Band gap, volume per atom and density for a set of crystals of space group P4/mmm that contain sulfur

For this exercise I calculated the band gap, volume per atom and density of 8 crystals of space group P4/mmm that contain sulfur with r2SCAN+rVV10, running VASP, and collected the results in the table below. The mean atomic mass column is taken from the formula, not from the calculations.

```
crystal  band gap (eV)  volume per atom (Å³)  density (g/cm³)  mean atomic mass (u)
Mg2SeS             2.8                  18.8              3.5                 39.91
ScMnS2             0.0                  17.4              3.9                 41.00
Ge2SeS             0.0                  20.7              5.1                 64.07
Sn2SeS             0.0                  25.5              5.7                 87.11
YPbPS              0.0                  24.3              6.1                 89.78
CdHgS2             0.0                  20.5              7.6                 94.28
Pb2TeS             0.2                  30.6              7.8                143.51
Pb2SeS             0.4                  27.5              7.9                131.36
```

The largest volume per atom in the table belongs to Pb2TeS (30.6 Å³), the smallest to ScMnS2 (17.4 Å³). As a rule, where the volume per atom is larger, the mean atomic mass is higher too. Not every pair fits. The mean atomic mass of Sn2SeS is lower than that of CdHgS2 (87.11 u against 94.28 u), although the volume per atom of Sn2SeS is larger (25.5 Å³ against 20.5 Å³). A mean volume per atom of 27.5 Å³ holds for the 3 crystals that contain lead, and one of 20.6 Å³ for all others. Take the series Ge2SeS 20.7 Å³, Sn2SeS 25.5 Å³, Pb2SeS 27.5 Å³. One element goes down its group step by step, and each step raises the volume per atom.